## Crystals of space group Pm-3m: density of states near the Fermi level and density

The table lists the density of states near the Fermi level and density of 11 crystals of space group Pm-3m, all calculated with rev-vdW-DF2 in VASP.

```
crystal  DOS within 0.2 eV of the Fermi level (states/eV per atom)  density (g/cm³)
Ta3AlC                                                       1.362            12.37
Nb3VC4                                                       0.474             7.22
Hf3VC4                                                       0.339            11.32
Ti3AlC                                                       0.601             4.21
Sc3InB                                                       0.946             4.28
Sc3InN                                                       0.479             5.00
Ti3VC4                                                       0.313             5.16
LaB6                                                         0.135             4.76
Ta3VC4                                                       0.439            12.46
Zr3VC4                                                       0.358             6.43
AlFe3C                                                       1.003             6.57
```

No crystal in the table exceeds Ta3VC4 in density (12.46 g/cm³), and none falls below Ti3AlC (4.21 g/cm³). No clear relation between the density of states near the Fermi level and the density appears in this table. Each step down the group gives a higher value of density: Ti3VC4 5.16 g/cm³, Zr3VC4 6.43 g/cm³, Hf3VC4 11.32 g/cm³. Averaged over the 8 crystals that contain carbon, the density is 8.22 g/cm³, against 4.68 g/cm³ for the others.